# Computed values of ionisation energy, electron affinity and band gap in films with (11-20) faces

This table covers 10 films with (11-20) faces. For each crystal it gives ionisation energy, electron affinity and band gap. The values come from RPBE calculations run in GPAW 26.7.0. PBEsol was used for an earlier relaxation of the crystal structures.

| crystal | crystal structure | film | ionisation energy (eV) | electron affinity (eV) | band gap (eV) |
|---|---|---|---|---|---|
| LiTaO3(11-20) | R3c | 7.7 Å | 6.855 | 3.868 | 2.99 |
| ScGaIn2N4(11-20) | – | 7 Å, Ga at the surface | 5.557 | 4.100 | 1.46 |
| Mg2AsCl(11-20) | R3m | 4.4 Å | 5.361 | 3.441 | 1.92 |
| Al5Ga3B2N10(11-20) | – | 8 Å, B at the surface | 5.165 | 2.892 | 2.27 |
| In3AsP2(11-20) | P3m1 | 8.4 Å | 5.041 | 3.806 | 1.24 |
| In2SbAs(11-20) | P3m1 | 6.7 Å | 4.890 | 4.118 | 0.77 |
| Si2GeSn(11-20) | P3m1 | 8.1 Å, H-capped | 4.694 | 3.266 | 1.43 |
| ScInN2(11-20) | – | 7 Å, Sc at the surface | 4.501 | 3.074 | 1.43 |
| TiSiC2(11-20) | P3m1 | 9.7 Å | 4.104 | 3.140 | 0.96 |
| YScIn2N4(11-20) | – | 7 Å, Y at the surface | 4.066 | 2.802 | 1.26 |

The band gap ranges from 0.77 eV for In2SbAs(11-20) to 2.99 eV for LiTaO3(11-20). Crystals with a larger band gap mostly have a higher ionisation energy as well.

The tendency does not hold for every pair. For YScIn2N4(11-20), the band gap is larger than for In2SbAs(11-20) (1.26 eV and 0.77 eV), but the ionisation energy is lower (4.066 eV and 4.890 eV). The 5 crystals that contain indium have a mean band gap of 1.23 eV. The other crystals have a mean band gap of 1.91 eV.